This table gives the lattice parameter a and bulk modulus of 9 crystals with the fcc structure. Every value was computed with CHGNet 0.3.0 using the chgnet package.

```
crystal  a (Å)  bulk modulus (GPa)
Ni       3.503              216.05
Ru       3.823              283.82
Ir       3.877              350.47
Pd       3.953              161.24
Ti       4.116               83.47
Ag       4.159               73.84
Au       4.172              107.39
Zr       4.541               95.75
Ac       5.665               24.55
```

Ir has the highest bulk modulus in the table, at 350.47 GPa, and Ac the lowest, at 24.55 GPa. As a rule, though not always, the entries with a larger lattice parameter a show a lower bulk modulus.

For Ir (lattice parameter a 3.877 Å, bulk modulus 350.47 GPa) and Ni (lattice parameter a 3.503 Å, bulk modulus 216.05 GPa), the tendency fails: the larger lattice parameter a belongs to Ir, yet its bulk modulus is higher. Similar lattice parameter a need not mean similar bulk modulus: Ir (3.877 Å, 350.47 GPa) and Pd (3.953 Å, 161.24 GPa) show this.